Crystals of space group Pmc2_1 that contain germanium: lattice parameter b, lattice parameter c, mean nearest-neighbour distance and density

Here 10 crystals of space group Pmc2_1 that contain germanium are compared by their lattice parameter b, lattice parameter c, mean nearest-neighbour distance and density, each value calculated with PBEsol as implemented in the unnamed code.

```
crystal	b (Å)	c (Å)	mean nearest-neighbour distance (Å)	density (g/cm³)
Ni2SiGe	5.623	5.18	2.290	7.3
Th2SiGe	5.861	7.86	2.881	9.7
NiPdSiGe	5.912	5.44	2.357	8.0
NiIrGe2	5.969	5.44	2.385	11.5
NiPdGe2	6.009	5.57	2.392	8.9
Pt2SiGe	6.012	5.66	2.435	13.1
CoPdGe2	6.131	5.46	2.369	9.1
Pd2SiGe	6.154	5.62	2.451	8.6
PdIrGe2	6.202	5.54	2.466	11.8
Rh2SiGe	6.439	5.61	2.423	9.0
```

Next, set lattice parameter c against mean nearest-neighbour distance. On the whole, the crystals with a larger lattice parameter c are those with a larger mean nearest-neighbour distance. Against the tendency, Pt2SiGe combines a larger lattice parameter c than PdIrGe2 (5.66 Å against 5.54 Å) with a mean nearest-neighbour distance that is smaller (2.435 Å against 2.466 Å). Of all entries, Th2SiGe shows the largest lattice parameter c (7.86 Å), while Ni2SiGe shows the smallest (5.18 Å). Going down a group for a single element gives the series Ni2SiGe 5.18 Å, Pd2SiGe 5.62 Å, Pt2SiGe 5.66 Å, along which the lattice parameter c increases at every step.